The following table lists 11 films that contain silicon together with their electron affinity, band gap and ionisation energy, values that were obtained from HSE06@PBE calculations carried out in GPAW. Before these calculations were carried out, the crystal structures had been relaxed with a different method, PBEsol.

| crystal | crystal structure | film | electron affinity (eV) | band gap (eV) | ionisation energy (eV) |
|---|---|---|---|---|---|
| Si2Ge2Br(010) | – | 13 Å, H-capped, Br at the surface | 4.619 | 0.88 | 5.5 |
| Si2GeN4(010) | P2_1/m | 6.0 Å | 4.096 | 2.96 | 7.1 |
| MgSiP2(110) | I-42d | 8.1 Å | 4.038 | 1.83 | 5.9 |
| ZnSiN2(11-20) | P3m1 | 4.6 Å | 4.025 | 2.53 | 6.6 |
| Si2SeO3(0001) | – | 7 Å, Se at the surface | 3.635 | 3.53 | 7.2 |
| SiGe3(10-10) | P6_3mc | 10.3 Å, H-capped | 3.344 | 1.40 | 4.7 |
| SiGe5(010) | Imm2 | 6.0 Å, H-capped | 3.063 | 1.98 | 5.0 |
| MgSiO3(100) | C2/m | 20.7 Å | 2.816 | 5.11 | 7.9 |
| ZrSiC2(11-20) | P6_3mc | 8.4 Å | 2.790 | 0.83 | 3.6 |
| ZrSiN2F2(010) | Fdd2 | 9.8 Å | 2.726 | 4.23 | 7.0 |
| ZrSiO4(001) | I4_1/a | 7.8 Å | 2.421 | 6.30 | 8.7 |

In most cases, a crystal whose band gap is larger than that of another also has the higher ionisation energy of the two, though some pairs depart from this pattern. SiGe3(10-10) runs against this tendency: its band gap of 1.40 eV is larger than that of Si2Ge2Br(010) (0.88 eV), yet its ionisation energy, 4.7 eV, is lower than the 5.5 eV found for Si2Ge2Br(010). Of all the crystals listed, ZrSiO4(001) shows the largest band gap (6.30 eV), while the smallest band gap belongs to ZrSiC2(11-20) (0.83 eV).